## How crystals that contain oxygen compare in net spin moments per atom

For 14 crystals that contain oxygen, we calculate the net spin moments per atom with r2SCAN, running the calculations in VASP, and collect the results in the table below. A prior relaxation with PBE+U fixes the crystal structures used here. The mean atomic mass is simple arithmetic on the formula, not an output of the calculations.

```
crystal       structure  net moment per atom (μB)  mean atomic mass (u)
Mn3Cr3Ag4O12       F222                      0.96                 42.92
V5CrO9F3           Amm2                      0.56                 28.21
Rb2MnO3            Cmce                      0.50                 45.65
CoCu4O3            Ima2                      0.38                 45.14
Cd2CoWO6         P2_1/c                      0.30                 56.36
BaSr2Ni6O12         P-6                      0.29                 40.80
Sr3Nb2VO9         P-3m1                      0.20                 42.91
Sr2NbNiO6         Fm-3m                      0.10                 42.28
Mg2VAg3O6          Fddd                      0.00                 43.26
FeGe2Pb2O7      P-42_1m                      0.00                 60.62
Rb2Ni2O3F2         C2/m                      0.00                 41.59
NaNi2BiO4        P4/nmm                      0.00                 51.67
RbNaCoO2           C2/c                      0.00                 39.88
MgZn3Cr8O16          Cm                      0.00                 31.87
```

The mean net spin moment per atom reaches 0.51 μB in the 3 crystals that contain chromium and 0.16 μB in the remaining crystals. This set of crystals reveals no clear connection between the net spin moment per atom and the mean atomic mass.